# Surface energy and band gap of films that contain beryllium

The table lists surface energy and band gap for 12 films that contain beryllium, calculated with PBE in GPAW.

| crystal | crystal structure | film | surface energy (J/m²) | band gap (eV) |
|---|---|---|---|---|
| Be2B(111) | antifluorite | 15.8 Å | 1.856 | 0.000 |
| BeSnAs2(11-20) | R3m | 6.0 Å | 0.613 | 0.000 |
| BeTe(10-10) | wurtzite | 13.8 Å | 0.368 | 2.010 |
| K4BeAsP(11-20) | R3m | 8.5 Å | 0.325 | 0.215 |
| BeCo(110) | CsCl type | 5.5 Å | 2.729 | 0.000 |
| TiBeB(11-20) | P-6m2 | 8.2 Å | 3.300 | 0.000 |
| BeSe(11-20) | wurtzite | 14.6 Å | 0.431 | 3.102 |
| YNbBe2Si2(11-20) | P-3m1 | 7.5 Å | 1.649 | 0.000 |
| CaBe2Ge2(100) | P4/nmm | 6.1 Å | 0.943 | 0.000 |
| Zn3Be3Se2S4(010) | Cm | 5.6 Å | 0.450 | 2.320 |
| Be2Cd2TeS3(11-20) | P3m1 | 9.8 Å | −0.216 | 1.386 |
| TiBeCo2(110) | Heusler | 5.9 Å | 2.542 | 0.000 |

The highest surface energy belongs to TiBeB(11-20) (3.300 J/m²), the lowest to Be2Cd2TeS3(11-20) (−0.216 J/m²). Crystals with a higher surface energy mostly have a smaller band gap. BeSe(11-20) does not fit this trend. Its surface energy is higher than that of Be2Cd2TeS3(11-20) (0.431 J/m² against −0.216 J/m²), yet its band gap is larger (3.102 eV against 1.386 eV).